Listed are 13 crystals of two elements and their Poisson's ratio and bulk modulus. The calculations used PET-OMat-S and were carried out in UPET.

| crystal | structure | Poisson's ratio | bulk modulus (GPa) |
|---|---|---|---|
| FeW | CsCl type | 0.381 | 234.98 |
| NbN | rock salt | 0.381 | 268.93 |
| Li3Au | Fm-3m | 0.372 | 34.68 |
| V3Mn | Cmmm | 0.369 | 191.56 |
| Al5Ni | P2/m | 0.343 | 98.26 |
| In2Ni | antifluorite | 0.320 | 74.01 |
| FeCo3 | P-3m1 | 0.320 | 133.35 |
| SrCa | CsCl type | 0.303 | 12.51 |
| Sr3As2 | R-3c | 0.296 | 30.32 |
| TaCo5 | C2/m | 0.295 | 188.46 |
| Ge3C | P3m1 | 0.276 | 81.66 |
| PdIr4 | C2/m | 0.266 | 284.65 |
| HfN | NiAs type | 0.248 | 238.84 |

Between the bulk modulus and the Poisson's ratio, this table shows no clear connection. With 191.56 GPa and 188.46 GPa, V3Mn and TaCo5 have almost equal bulk moduli. Their Poisson's ratios, 0.369 and 0.295, are clearly apart.